### Crystals of space group P2_1/c that contain germanium: mean nearest-neighbour distance and band gap

We calculate the mean nearest-neighbour distance and band gap of 15 crystals of space group P2_1/c that contain germanium with r2SCAN in VASP 6.6.1 and collect the values in the table below.

```json
[
  {"crystal": "GeS2O6", "mean nearest-neighbour distance (Å)": 1.586, "band gap (eV)": 3.97},
  {"crystal": "GeSe2O6", "mean nearest-neighbour distance (Å)": 1.740, "band gap (eV)": 4.68},
  {"crystal": "GeTe2O6", "mean nearest-neighbour distance (Å)": 1.884, "band gap (eV)": 4.43},
  {"crystal": "Ge2O3", "mean nearest-neighbour distance (Å)": 1.900, "band gap (eV)": 2.21},
  {"crystal": "GeSnO4", "mean nearest-neighbour distance (Å)": 1.915, "band gap (eV)": 1.85},
  {"crystal": "HfGeO4", "mean nearest-neighbour distance (Å)": 1.918, "band gap (eV)": 3.31},
  {"crystal": "ZrGeO4", "mean nearest-neighbour distance (Å)": 1.921, "band gap (eV)": 3.17},
  {"crystal": "Co2SiGe", "mean nearest-neighbour distance (Å)": 2.278, "band gap (eV)": 0.00},
  {"crystal": "CoPdGe2", "mean nearest-neighbour distance (Å)": 2.371, "band gap (eV)": 0.00},
  {"crystal": "NiIrGe2", "mean nearest-neighbour distance (Å)": 2.398, "band gap (eV)": 0.00},
  {"crystal": "Pt2SiGe", "mean nearest-neighbour distance (Å)": 2.444, "band gap (eV)": 0.00},
  {"crystal": "Pd2SiGe", "mean nearest-neighbour distance (Å)": 2.460, "band gap (eV)": 0.00},
  {"crystal": "GaIr2Ge", "mean nearest-neighbour distance (Å)": 2.503, "band gap (eV)": 0.00},
  {"crystal": "Ti2SiGe", "mean nearest-neighbour distance (Å)": 2.503, "band gap (eV)": 0.00},
  {"crystal": "K2GeBr6", "mean nearest-neighbour distance (Å)": 2.688, "band gap (eV)": 1.39}
]
```

The mean nearest-neighbour distance ranges from 1.586 Å for GeS2O6 to 2.688 Å for K2GeBr6. In most pairs of crystals, the one with the larger band gap has the smaller mean nearest-neighbour distance. K2GeBr6 and Co2SiGe go against this tendency: K2GeBr6 has the larger band gap (1.39 eV against 0.00 eV), yet its mean nearest-neighbour distance is larger (2.688 Å against 2.278 Å).